Listed in this table are 10 films with (110) faces that contain silver, together with their mean nearest-neighbour distance and surface energy. All values were calculated with PBEsol using Quantum ESPRESSO 7.5.

| crystal | crystal structure | film | mean nearest-neighbour distance (Å) | surface energy (J/m²) |
|---|---|---|---|---|
| Ti2CuAg(110) | P4mm | 6.7 Å | 2.606 | 1.949 |
| Co2AgIr(110) | Pmmm | 8.5 Å | 2.494 | 1.904 |
| TiAg(110) | P4/nmm | 4.1 Å | 2.724 | 1.746 |
| ZrAg(110) | P4/nmm | 7.3 Å | 2.840 | 1.677 |
| AlNiCuAg(110) | P4mm | 6.2 Å | 2.455 | 1.511 |
| Ag(110) | fcc | 8.6 Å | 2.807 | 1.208 |
| LiCdAg2(110) | P4/mmm | 4.5 Å | 2.788 | 0.771 |
| LiAg(110) | CsCl type | 8.8 Å | 2.678 | 0.744 |
| AgCl(110) | rock salt | 21.2 Å | 2.682 | 0.381 |
| NaAgO(110) | half-Heusler | 5.9 Å | 2.141 | 0.316 |

The values of the mean nearest-neighbour distance and those of the surface energy vary independently of one another, as far as this table shows. The highest surface energy in the table belongs to Ti2CuAg(110) (1.949 J/m²). The lowest is that of NaAgO(110) (0.316 J/m²).